### Mean nearest-neighbour distance, Drude plasma energy and density of states near the Fermi level for a set of crystals with the cubic Laves structure that contain platinum

This table contains 6 crystals with the cubic Laves structure that contain platinum. Their mean nearest-neighbour distance, Drude plasma energy and density of states near the Fermi level were computed with PBEsol in the unnamed plane-wave code.

| crystal | mean nearest-neighbour distance (Å) | Drude plasma energy (eV) | DOS within 0.2 eV of the Fermi level (states/eV per atom) |
|---|---|---|---|
| CaPt2 | 2.843 | 4.813 | 0.709 |
| SrPt2 | 2.899 | 4.558 | 0.682 |
| YPt2 | 2.840 | 3.711 | 0.564 |
| LaPt2 | 2.897 | 3.021 | 0.368 |
| LiPt2 | 2.747 | 5.588 | 0.367 |
| Cu2Pt | 2.499 | 6.319 | 0.343 |

A general tendency is observed for the mean nearest-neighbour distance and the density of states near the Fermi level to rise together. An exception is formed by SrPt2 and CaPt2: SrPt2 has the larger mean nearest-neighbour distance (2.899 Å against 2.843 Å), yet its density of states near the Fermi level is lower (0.682 states/eV per atom against 0.709 states/eV per atom). Although the mean nearest-neighbour distance is almost equal for SrPt2 (2.899 Å) and LaPt2 (2.897 Å), the density of states near the Fermi level differs markedly, being 0.682 states/eV per atom and 0.368 states/eV per atom respectively.